# Computed elastic constant C33, band gap and Poisson's ratio for crystals of four elements

For 13 crystals of four elements, the table gives the elastic constant C33, band gap and Poisson's ratio. These are calculated values, obtained with PBEsol in Quantum ESPRESSO.

```
crystal     structure  C33 (GPa)  band gap (eV)  Poisson's ratio
HfBN2Cl         I-4m2        304            2.9           0.3999
Ba2CuIO2         R-3m         66            2.1           0.3517
MgZn2Se2S       I-4m2         86            1.8           0.3371
Zn3CdSeS3         R3m        121            1.4           0.3297
ScAlGaN3         I4mm        377            0.7           0.2156
SrZnAsF        P4/nmm         80            0.7           0.2643
Sc2AlGaN4         R3m        486            0.7           0.2381
K2SrSb2O7      I4/mmm        137            0.5           0.2583
Zn2HgSe2S       I-4m2         85            0.4           0.3380
Zr2TaC2N        P-3m1        493            0.0           0.2223
Hf2TiC2N        P-3m1        517            0.0           0.1952
Zr2TiNbN4      P4/mmm        600            0.0           0.2571
Al4CoPtRu2     P4/mmm        358            0.0           0.2746
```

As a rule, the Poisson's ratio is lower where the elastic constant C33 is higher, with some exceptions. The trend does not hold for HfBN2Cl and SrZnAsF. With 304 GPa against 80 GPa, HfBN2Cl has the higher elastic constant C33, and still its Poisson's ratio, at 0.3999, is higher than that of SrZnAsF, at 0.2643.

Comparing Zr2TiNbN4 with ScAlGaN3 gives a further exception. The elastic constant C33 is higher for Zr2TiNbN4 (600 GPa against 377 GPa), but the Poisson's ratio of Zr2TiNbN4 is higher (0.2571 against 0.2156). If we split the table, the 3 crystals that contain selenium come to a mean Poisson's ratio of 0.3349, compared with 0.2677 for the remaining ones.

Calculated with PBEsol, band gaps are as a rule smaller than those found by measurement. These calculations do not settle whether each crystal can be made. A few of them have so far been described only on paper.